# Calculated work function and density of states near the Fermi level for films that contain platinum

For 11 films that contain platinum, the work function and density of states near the Fermi level given here come from PBE calculations run in VASP 6.6.1. The crystal structures were relaxed beforehand with PBEsol.

```
crystal           crystal structure                    film  work function (eV)  DOS within 0.2 eV of the Fermi level (states/eV per atom)
NiPtGe2(010)                 Pmc2_1                  17.9 Å                4.69                                                        0.4
Al2Pt(311)             antifluorite                  10.7 Å                4.36                                                        0.5
Al2NiCuPt(11-20)               P3m1                   4.1 Å                4.53                                                        0.5
Al3Pt2(10-10)                 P-3m1                   3.6 Å                4.55                                                        0.5
CoPtSiGe(100)                Pmn2_1                   5.2 Å                4.71                                                        0.6
Pt2Te3Se(010)                    Cm                   8.0 Å                4.86                                                        0.6
FePt(110)                    P4/mmm                   5.7 Å                5.00                                                        1.0
AlCoPtIr(110)                     –  8 Å, Pt at the surface                5.46                                                        1.2
CoNiPt2(110)                   Pmmm                   6.4 Å                5.23                                                        1.3
PtIr(010)                      Pmmn                   7.7 Å                5.55                                                        1.4
Mn2Ni3Pt3(111)                    –  8 Å, Pt at the surface                5.32                                                        2.2
```

Among these crystals, the largest work function belongs to PtIr(010) and the smallest work function to Al2Pt(311). Crystals with a larger work function mostly have a higher density of states near the Fermi level as well, though not without exception. Compare NiPtGe2(010) with Al2Pt(311): the work function is 4.69 eV against 4.36 eV, while the density of states near the Fermi level is 0.4 states/eV per atom against 0.5 states/eV per atom, so the density of states near the Fermi level of NiPtGe2(010) is lower despite its larger work function.